### Crystals of three elements: volume per atom, density and formation energy

The volume per atom, density and formation energy shown here for 10 crystals of three elements come from PBEsol calculations run in VASP 6.6.1.

```
crystal             volume per atom (Å³)  density (g/cm³)  formation energy (eV/atom)
Al5Sb2As3 (Cm)                      25.3             3.95                     -0.2799
Li3Cu5O4 (C2)                       12.3             4.51                     -0.9279
NbCu3S4 (I-42m)                     18.2             4.70                     -0.5441
BaCO3 (P6_3/mmc)                    13.9             4.70                     -2.2577
LaMn4Al8 (I4/mmm)                   15.4             4.76                     -0.3026
LaAlSe3 (P6_3/mmc)                  27.2             4.92                     -1.2718
LiAgSe (P4/nmm)                     17.3             6.21                     -0.5598
YAuS2 (P3m1)                        23.3             6.22                     -1.0877
La2Zn6Sn3 (P-62m)                   21.2             7.30                     -0.3784
Co2NiPt (I4/mmm)                    11.7            13.20                     -0.0536
```

Density ranges from 3.95 g/cm³ for Al5Sb2As3 to 13.20 g/cm³ for Co2NiPt. In these data, formation energy and density do not appear to be related in any clear way.